# Mean nearest-neighbour distance, formation energy and density of crystals of space group Amm2

VASP calculations with TM supplied the mean nearest-neighbour distance, formation energy and density of the 8 crystals of space group Amm2 tabulated below. The mean atomic mass is not a calculated result. It follows from the chemical formula.

```
crystal   mean nearest-neighbour distance (Å)  formation energy (eV/atom)  mean atomic mass (u)  density (g/cm³)
Hf3Ta5N8                                2.213                      -1.410                    97            14.80
ZrHf3CN3                                2.256                      -1.719                    85            11.96
Ta5Nb3N8                                2.202                      -1.214                    81            12.68
VWB2                                    2.049                      -0.742                    64            11.03
TiTaSi4                                 2.502                      -0.588                    57             6.66
ZrMo3CN3                                2.136                      -0.542                    54             8.45
ZrTiSi4                                 2.526                      -0.764                    42             4.60
MgV2ZnO6                                1.832                      -2.288                    29             3.39
```

The density and the mean atomic mass mostly rise together in this table. Ta5Nb3N8 runs against this tendency: its density of 12.68 g/cm³ is higher than that of ZrHf3CN3 (11.96 g/cm³), yet its mean atomic mass, 81 u, is lower than the 85 u of ZrHf3CN3. With more room per atom (11.81 Å³ compared with 10.60 Å³ for Ta5Nb3N8), ZrHf3CN3 is less dense even though its atoms are heavier. Density is the mean atomic mass divided by the volume per atom, and here the volume wins. A mean density of 11.97 g/cm³ holds for the 4 crystals that contain nitrogen. For the remaining crystals it is 6.42 g/cm³. Some of these crystals exist only on paper, and calculations like these do not tell whether all of them can be made.